# Calculated band gap, ionisation energy and electron affinity of films that contain strontium

Calculations with HSEsol in VASP 6.6.1 gave the band gap, ionisation energy and electron affinity of 14 films that contain strontium. The table below shows the results. Structure relaxation was done earlier, with PBEsol.

| crystal | crystal structure | film | band gap (eV) | ionisation energy (eV) | electron affinity (eV) |
|---|---|---|---|---|---|
| SrCdF4(11-20) | R-3m | 7.9 Å | 6.0 | 8.18 | 2.1 |
| SrZnAsF(100) | – | 8 Å, As at the surface | 1.7 | 4.06 | 2.3 |
| Sr3Cd2S5(001) | – | 15 Å, Cd at the surface | 1.2 | 6.54 | 5.3 |
| Sr2Zn2AsPF2(100) | – | 8 Å, P at the surface | 1.8 | 4.02 | 2.2 |
| SrTe(110) | rock salt | 11.7 Å | 2.1 | 4.56 | 2.5 |
| Sr3Zn2S5(001) | – | 15 Å, Zn at the surface | 1.0 | 6.97 | 6.0 |
| Sr2TiO4(001) | I4/mmm | 6.3 Å | 3.4 | 5.03 | 1.6 |
| SrCd2As2(0001) | P-3m1 | 22.0 Å | 1.0 | 4.58 | 3.6 |
| Sr2Zn2SbAsF2(100) | – | 8 Å, Sb at the surface | 1.1 | 3.63 | 2.5 |
| SrS(001) | – | 15 Å, Sr at the surface | 3.3 | 5.25 | 1.9 |
| SrInP(001) | – | 9 Å, In at the surface | 0.6 | 5.05 | 4.5 |
| Sr3Pb2S5(001) | – | 15 Å, Pb at the surface | 1.9 | 5.03 | 3.2 |
| SrF2(111) | fluorite | 6.7 Å | 8.2 | 9.35 | 1.1 |
| Sr2Zn2BiAsF2(100) | – | 8 Å, Bi at the surface | 0.7 | 3.13 | 2.5 |

Most crystals with a larger band gap show a smaller electron affinity. The tendency does not hold for Sr3Cd2S5(001) and Sr2Zn2BiAsF2(100). The band gap of Sr3Cd2S5(001) is larger: 1.2 eV against 0.7 eV. But its electron affinity is larger: 5.3 eV against 2.5 eV. Among these crystals, the band gap is largest for SrF2(111) and smallest for SrInP(001). The values are 8.2 eV and 0.6 eV.